# Electron affinity, ionisation energy and band gap for a set of films that contain tellurium

This table summarizes electron affinity, ionisation energy and band gap of 13 films that contain tellurium, as computed at the PBE0@PBE level with GPAW 26.7.0. Prior to these calculations, the geometries were relaxed using PBEsol.

<table>
<tr><th>crystal</th><th>crystal structure</th><th>film</th><th>electron affinity (eV)</th><th>ionisation energy (eV)</th><th>band gap (eV)</th></tr>
<tr><td>Cs2Te(010)</td><td>Pnma</td><td>8.6 Å</td><td>1.2</td><td>4.02</td><td>2.82</td></tr>
<tr><td>BaLiTeF(100)</td><td>P4/nmm</td><td>6.7 Å</td><td>1.7</td><td>4.75</td><td>3.04</td></tr>
<tr><td>MgZn2Te2Se(100)</td><td>Imm2</td><td>4.3 Å</td><td>2.5</td><td>6.52</td><td>4.02</td></tr>
<tr><td>Zn3TeSeS(11-20)</td><td>P3m1</td><td>8.1 Å</td><td>2.9</td><td>6.45</td><td>3.52</td></tr>
<tr><td>MgCdTe2(11-20)</td><td>P3m1</td><td>9.2 Å</td><td>3.0</td><td>6.48</td><td>3.52</td></tr>
<tr><td>ZnCdTe2(11-20)</td><td>R3m</td><td>8.9 Å</td><td>3.0</td><td>6.09</td><td>3.07</td></tr>
<tr><td>Zn2Cd2TeSe3(010)</td><td>Cm</td><td>6.3 Å</td><td>3.2</td><td>6.54</td><td>3.35</td></tr>
<tr><td>BaHfTe3(100)</td><td>Pnma</td><td>4.0 Å</td><td>3.5</td><td>5.37</td><td>1.90</td></tr>
<tr><td>NaBiTe2(11-20)</td><td>R3m</td><td>7.9 Å</td><td>3.5</td><td>5.71</td><td>2.21</td></tr>
<tr><td>NaSbTe2(11-20)</td><td>R-3m</td><td>6.5 Å</td><td>3.7</td><td>4.84</td><td>1.10</td></tr>
<tr><td>Pb4TeSe2S(100)</td><td>C2/m</td><td>14.2 Å</td><td>3.8</td><td>5.91</td><td>2.09</td></tr>
<tr><td>Cd4TeSe3(10-10)</td><td>–</td><td>15 Å, Te at the surface</td><td>4.0</td><td>5.91</td><td>1.96</td></tr>
<tr><td>Mg6Te5Se(10-10)</td><td>P-3m1</td><td>10.7 Å</td><td>4.1</td><td>5.67</td><td>1.53</td></tr>
</table>

In general, electron affinity falls as band gap rises in this set. For MgCdTe2(11-20) and Cs2Te(010), the trend is reversed: 3.52 eV against 2.82 eV in band gap, but 3.0 eV against 1.2 eV in electron affinity, so the electron affinity of MgCdTe2(11-20) is larger. A mean band gap of 3.49 eV is found for the 4 crystals that contain zinc. The remaining crystals average 2.24 eV. For BaLiTeF(100) and ZnCdTe2(11-20), the band gaps almost coincide at 3.04 eV and 3.07 eV, while the electron affinities are 1.7 eV and 3.0 eV. The largest band gap in the table belongs to MgZn2Te2Se(100) (4.02 eV), the smallest to NaSbTe2(11-20) (1.10 eV).